Calculated mean nearest-neighbour distance and surface energy for films with (110) faces

For 17 films with (110) faces, the table gives the mean nearest-neighbour distance and surface energy as calculated in CP2K 2026.2 at the PBE level.

| crystal | crystal structure | film | mean nearest-neighbour distance (Å) | surface energy (J/m²) |
|---|---|---|---|---|
| ZrN(110) | rock salt | 4.8 Å | 2.2367 | 2.7 |
| NbP(110) | I4_1md | 10.6 Å | 2.4951 | 2.2 |
| Al2NiRu(110) | P4/mmm | 4.2 Å | 2.4956 | 2.1 |
| ZrHfC2(110) | P4/mmm | 4.6 Å | 2.2018 | 1.8 |
| Pd(110) | fcc | 4.2 Å | 2.7018 | 1.6 |
| WGe2(110) | I4/mmm | 11.7 Å | 2.6074 | 1.6 |
| HfTiN2(110) | P4/mmm | 8.7 Å | 2.1020 | 1.4 |
| Al2NiCu(110) | P4/mmm | 8.2 Å | 2.4937 | 1.3 |
| HfO2(110) | P4_2/mnm | 10.4 Å | 2.0095 | 1.3 |
| Sc2ZnPt(110) | Heusler | 9.3 Å | 2.7408 | 1.2 |
| ScAg(110) | CsCl type | 9.6 Å | 2.8874 | 1.1 |
| NiSiGe(110) | half-Heusler | 7.8 Å | 2.3912 | 0.9 |
| LaC2(110) | I4/mmm | 5.6 Å | 1.7446 | 0.6 |
| SnO2(110) | I-42d | 10.3 Å | 1.9911 | 0.5 |
| Sn(110) | I4_1/amd | 10.5 Å | 3.0296 | 0.5 |
| ZnCdO2(110) | P4/mmm | 11.5 Å | 2.2163 | 0.4 |
| Cs2PbCl6(110) | Fm-3m | 7.7 Å | 2.8046 | 0.1 |

The mean nearest-neighbour distance ranges from 1.7446 Å for LaC2(110) to 3.0296 Å for Sn(110). In this table the surface energy and the mean nearest-neighbour distance show no clear relation.